### A table of crystals of space group P6/mmm with their lattice parameter c, volume per atom and density of states near the Fermi level

For this exercise, the lattice parameter c, volume per atom and density of states near the Fermi level of 9 crystals of space group P6/mmm were calculated with SCAN, using GPAW, and collected in the table below. We obtained the mean atomic mass from the formula of each crystal, not from the calculations.

```
crystal  c (Å)  mean atomic mass (u)  volume per atom (Å³)  DOS within 0.2 eV of the Fermi level (states/eV per atom)
SrHg2     3.94                   163                28.092                                                      0.543
SrIn2     4.45                   106                30.616                                                      0.506
SrSn2     4.49                   108                32.522                                                      0.452
SrGa2     4.77                    76                25.585                                                      0.404
RbAu5     4.43                   178                21.826                                                      0.214
KAu5      4.49                   171                21.172                                                      0.207
NaAu5     4.55                   168                20.314                                                      0.189
HfB2      3.47                    67                 9.762                                                      0.096
ZrB2      3.54                    38                10.205                                                      0.095
```

At one end of the range stood SrHg2, with a density of states near the Fermi level of 0.543 states/eV per atom, the highest density of states near the Fermi level in the table. At the other end stood ZrB2, with 0.095 states/eV per atom. Crystals with a larger volume per atom mostly had a higher density of states near the Fermi level as well, though the tendency was not strict. One exception was SrSn2. Its volume per atom of 32.522 Å³ was larger than the 28.092 Å³ of SrHg2, but its density of states near the Fermi level of 0.452 states/eV per atom was lower than the 0.543 states/eV per atom of SrHg2.